# Films that contain sulfur and their calculated ionisation energy, band gap and electron affinity

The table lists the ionisation energy, band gap and electron affinity of 15 films that contain sulfur, calculated with r2SCAN in the unnamed plane-wave code. The crystal structures had been relaxed beforehand with PBE.

| crystal | crystal structure | film | ionisation energy (eV) | band gap (eV) | electron affinity (eV) |
|---|---|---|---|---|---|
| Cd3TeS2(11-20) | P-3m1 | 8.0 Å | 5.27 | 0.67 | 4.592 |
| RbLuSO(11-20) | R3m | 3.7 Å | 5.03 | 3.34 | 1.686 |
| NaNdS2(11-20) | R-3m | 4.1 Å | 5.22 | 1.65 | 3.570 |
| CuAgAs2S2(100) | Pmn2_1 | 5.8 Å | 5.17 | 1.29 | 3.877 |
| Mg2Zn3SnSe3S3(10-10) | P31m | 6.0 Å | 5.10 | 1.58 | 3.523 |
| CdS(10-10) | wurtzite | 10.9 Å | 6.21 | 1.83 | 4.374 |
| Pb4TeSeS2(11-20) | R3m | 6.6 Å | 4.75 | 0.87 | 3.881 |
| PdSeS(100) | Pca2_1 | 8.8 Å | 5.45 | 0.79 | 4.654 |
| Ag4GeCS6(010) | Cm | 5.9 Å | 5.61 | 1.01 | 4.600 |
| ReMoTe2S2(110) | Imm2 | 10.2 Å | 4.71 | 0.23 | 4.475 |
| CdPbSeS(11-20) | R3m | 4.2 Å | 5.51 | 2.23 | 3.282 |
| Pb6Te2SeS3(110) | P2/m | 11.5 Å | 4.83 | 0.74 | 4.089 |
| ZnS(10-10) | P6_3mc | 13.3 Å | 6.07 | 2.30 | 3.773 |
| MgZn3Se2S2(11-20) | P3m1 | 10.0 Å | 6.15 | 2.69 | 3.465 |
| Li3PSe2S2(100) | P-42_1m | 6.2 Å | 6.18 | 2.80 | 3.375 |

The band gap ranges from 0.23 eV for ReMoTe2S2(110) to 3.34 eV for RbLuSO(11-20). The table shows band gap and electron affinity moving in opposite directions: where the band gap is larger, the electron affinity is mostly smaller. CdS(10-10) and CuAgAs2S2(100) run against this tendency. The band gap of CdS(10-10) is larger (1.83 eV against 1.29 eV), yet its electron affinity is larger (4.374 eV against 3.877 eV). A further exception concerns PdSeS(100) and ReMoTe2S2(110). PdSeS(100) has the larger band gap (0.79 eV against 0.23 eV), yet its electron affinity (4.654 eV) is larger than that of ReMoTe2S2(110) (4.475 eV). The 4 crystals that contain tellurium have a mean band gap of 0.63 eV, compared with 1.96 eV for the rest.